The table lists Poisson's ratio, volume per atom and Debye temperature for 11 crystals that contain indium. I calculated every value with MACE-MPA-0, running MACE 0.3.16.

| crystal | structure | Poisson's ratio | volume per atom (Å³) | elastic Debye temperature (K) |
|---|---|---|---|---|
| Sc8AlInN10 | P-1 | 0.213 | 11.316 | 803 |
| ScInB2O6 | R32 | 0.292 | 10.595 | 616 |
| InSe | rock salt | 0.297 | 26.477 | 182 |
| GaInAs2 | Cm | 0.308 | 26.823 | 241 |
| In3Ru2Pb | Pmma | 0.310 | 22.354 | 238 |
| In2AsP | P4/nmm | 0.313 | 22.251 | 260 |
| ZnIn2O4 | spinel | 0.314 | 13.217 | 420 |
| AlGa4In3O12 | P-3m1 | 0.319 | 11.512 | 493 |
| HfIn2GeO7 | Cm | 0.339 | 14.622 | 350 |
| AlInBi2 | P-4m2 | 0.350 | 36.191 | 135 |
| Ga3In5Pd4 | P-43m | 0.392 | 21.111 | 176 |

Sc8AlInN10 has the highest Debye temperature in the table, at 803 K, and AlInBi2 the lowest, at 135 K. Where the volume per atom is larger, the Debye temperature tends to be lower. Compare GaInAs2 with Ga3In5Pd4. The volume per atom of GaInAs2 is larger (26.823 Å³ against 21.111 Å³), and still its Debye temperature of 241 K is higher than that of Ga3In5Pd4, which is 176 K.